We calculated the volume per atom and density of 12 crystals of space group I4/mmm that contain carbon with SevenNet-l3i5, using SevenNet, and collect the values below. Mean atomic masses are taken from the formulas and do not depend on the calculations.

| crystal | mean atomic mass (u) | volume per atom (Å³) | density (g/cm³) |
|---|---|---|---|
| Cd4CBr4 | 86.81 | 22.788 | 6.33 |
| ZrHf2C3 | 80.71 | 12.774 | 10.49 |
| Cd4CI4 | 107.69 | 27.264 | 6.56 |
| TiTa2V2C5 | 57.17 | 10.298 | 9.22 |
| Cd4CCl4 | 67.05 | 20.416 | 5.45 |
| HfTi2C3 | 51.71 | 11.118 | 7.72 |
| LaNi2B2C | 48.32 | 11.725 | 6.84 |
| Cd4CF4 | 59.74 | 14.287 | 6.94 |
| LaCo2C2 | 56.16 | 12.550 | 7.43 |
| TiTa2W2C5 | 83.75 | 10.754 | 12.93 |
| HfMo2CN2 | 68.40 | 11.076 | 10.25 |
| LaRh2B2C | 63.06 | 13.164 | 7.95 |

At the top of the volume per atom range stands Cd4CI4 with 27.264 Å³. At the bottom stands TiTa2V2C5 with 10.298 Å³. In most pairs of crystals, the one with the higher density has the smaller volume per atom.

Compare ZrHf2C3 and HfTi2C3: the density is 10.49 g/cm³ for ZrHf2C3 and 7.72 g/cm³ for HfTi2C3, while the volume per atom is 12.774 Å³ and 11.118 Å³. Against the tendency, the volume per atom of ZrHf2C3 is larger. For ZrHf2C3, the larger volume per atom is outweighed by heavier atoms. Its mean atomic mass is 80.71 u, compared with 51.71 u for HfTi2C3, which makes ZrHf2C3 the denser of the two. The 4 crystals that contain cadmium have a mean volume per atom of 21.189 Å³, the others one of 11.682 Å³.